# Calculated change in volume per atom and distance to the site's neighbours for point defects in crystals that contain titanium

Table lists 15 point defects in crystals that contain titanium with change in volume per atom and distance to the site's neighbours, calculated with PET-OMat-S in UPET.

```
crystal      crystal structure                      defect  change in volume (%)  mean distance to neighbours (Å)
BaTiSe3                   P3m1                    11.1% As                -0.212                             3.07
Ti                      P6/mmm                    11.1% Sc                 3.242                             2.94
Ti3CoCuRu                 P4mm  Sc-doped, cell of 24 atoms                 1.143                             2.85
Ti3Al                 P6_3/mmc  Mn-doped, cell of 24 atoms                -1.422                             2.83
Ti2Ga                 P6_3/mmc  Ge-doped, cell of 36 atoms                -0.212                             2.80
Ti3AlCu6                  Amm2                    16.7% Co                -1.910                             2.78
Ti3Cu               Cu3Au type   V-doped, cell of 32 atoms                -0.593                             2.77
HfTi3Si2Ge2                 Pm                    8.33% Ta                 0.065                             2.74
TiCoMo                    Ima2  Ni-doped, cell of 24 atoms                 0.109                             2.53
TiNbCN                   P-6m2                    11.1% Mn                 0.007                             2.14
Ti2GaN                P6_3/mmc                     12.5% C                 0.561                             2.10
HfTi2Si3C6                P31m                     5.56% B                 0.685                             2.08
HfTi3O8                   C2/m                    8.33% Ga                 0.347                             2.02
TiSi4C5                    R3m                       20% N                -2.099                             1.94
Hf3TiO8                  P-43m  Ta-doped, cell of 48 atoms                 0.362                             1.91
```

Of all entries, BaTiSe3 with 11.1% As has the largest distance to the site's neighbours and Ta-doped Hf3TiO8 the smallest (3.07 Å and 1.91 Å). Change in volume per atom versus distance to the site's neighbours: no discernible pattern. Sc-doped Ti3CoCuRu and Mn-doped Ti3Al: nearly equal distance to the site's neighbours (2.85 Å, 2.83 Å), clearly different change in volume per atom (1.143 %, -1.422 %). Averaged over the 3 crystals that contain carbon, the distance to the site's neighbours is 2.05 Å. Over the rest it is 2.61 Å.